For 11 crystals that contain rhenium, the shear modulus, Poisson's ratio and elastic constant C13 were calculated with PBE+D3(BJ) using VASP, and the results are collected in the following table.

| crystal | shear modulus (GPa) | Poisson's ratio | C13 (GPa) |
|---|---|---|---|
| Re2SeS3 (P3m1) | 30.1 | 0.249 | 33.9 |
| ReTeSe (P-3m1) | 21.9 | 0.283 | 37.2 |
| ReWTeSe3 (P3m1) | 38.2 | 0.213 | 24.2 |
| ReSnS4 (P-6m2) | 13.4 | 0.383 | 10.3 |
| ReMoTe2S2 (P3m1) | 40.3 | 0.218 | 26.0 |
| ReTeS (P-6m2) | 22.8 | 0.299 | 19.6 |
| Re2Se3S (P3m1) | 33.0 | 0.217 | 33.9 |
| Re2Se3S (P-3m1) | 33.1 | 0.197 | 30.8 |
| ReTeS (P6_3mc) | 34.0 | 0.257 | 35.1 |
| ReTeS (R3m) | 23.5 | 0.311 | 34.1 |
| ReTeS (P-3m1) | 16.4 | 0.365 | 30.4 |

At 40.3 GPa, the shear modulus of ReMoTe2S2 is highest among these crystals, and at 13.4 GPa, that of ReSnS4 is lowest. The Poisson's ratio and the shear modulus broadly move in opposite directions. Where the Poisson's ratio is higher, the shear modulus is usually lower. Comparing ReMoTe2S2 with Re2Se3S (P-3m1) shows a departure from the tendency: ReMoTe2S2 has the higher Poisson's ratio (0.218 versus 0.197) but the higher shear modulus (40.3 GPa versus 33.1 GPa). Likewise, ReTeS (P6_3mc) does not follow the tendency when set beside Re2Se3S (P3m1). Its Poisson's ratio of 0.257 is higher than the 0.217 of Re2Se3S (P3m1), while its shear modulus, at 34.0 GPa, is higher than the 33.0 GPa of Re2Se3S (P3m1).